Exercise: substitution energy and change in volume per atom for a set of point defects in crystals that contain oxygen

The table below lists the substitution energy and change in volume per atom of 12 point defects in crystals that contain oxygen, all calculated with SevenNet-0 in SevenNet.

| crystal | crystal structure | defect | substitution energy (eV) | change in volume (%) |
|---|---|---|---|---|
| ZrHfTiGeO8 | I-4 | Bi-doped, cell of 48 atoms | 7.94 | 2.279 |
| MgO | rock salt | N-doped, cell of 32 atoms | 5.18 | 1.075 |
| Nb4O5 | P4_2/nmc | Se-doped, cell of 36 atoms | 4.88 | 3.784 |
| Hf2TiSnO8 | P2 | N-doped, cell of 48 atoms | 4.56 | 0.267 |
| NbAlO4 | Cmmm | N-doped, cell of 24 atoms | 4.44 | 0.769 |
| Sr2HfRuO6 | I4/m | Na-doped, cell of 30 atoms | 2.79 | −0.945 |
| Zr3O | P6_322 | F-doped, cell of 24 atoms | 1.54 | −0.160 |
| Al2P3H3O9 | P6_3/m | F-doped, cell of 34 atoms | 1.51 | 2.001 |
| MgCuO2 | P2_1/m | Ag-doped, cell of 32 atoms | 1.01 | 0.932 |
| Ba2TiRuO6 | P4/mmm | Nb-doped, cell of 40 atoms | 0.67 | 1.274 |
| BaTiO3 | P4mm | F-doped, −2.4% biaxial strain in the (001) plane, cell of 30 atoms | −0.38 | −3.163 |
| KO | P-62m | Cl-doped, cell of 36 atoms | −1.24 | 7.354 |

The change in volume per atom does not follow the substitution energy in any obvious way here. The 3 crystals that contain hafnium have a mean substitution energy of 5.10 eV, while the others average 1.96 eV. Of all the crystals listed, Bi-doped ZrHfTiGeO8 has the highest substitution energy (7.94 eV) and Cl-doped KO the lowest (−1.24 eV). The defects considered carry no charge, and the energies assume that atoms are exchanged with the pure elements.